## Crystals of the WC type, calculated density of states at the Fermi level and linear thermal expansion coefficient at 300 K

The table below gives the density of states at the Fermi level and linear thermal expansion coefficient at 300 K of 6 crystals of the WC type, which I calculated with PBEsol in VASP.

```
crystal  DOS at the Fermi level (states/eV per atom)  linear thermal expansion at 300 K (×10⁻⁶/K)
NbN                                            0.115                                         4.18
TaN                                            0.033                                         4.10
TaC                                            0.804                                         6.43
WC                                             0.147                                         3.42
MoC                                            0.203                                         3.74
VN                                             0.139                                         4.49
```

The linear thermal expansion coefficient at 300 K ranges from 3.42 ×10⁻⁶/K for WC to 6.43 ×10⁻⁶/K for TaC. I see no clear relation between density of states at the Fermi level and linear thermal expansion coefficient at 300 K in this table.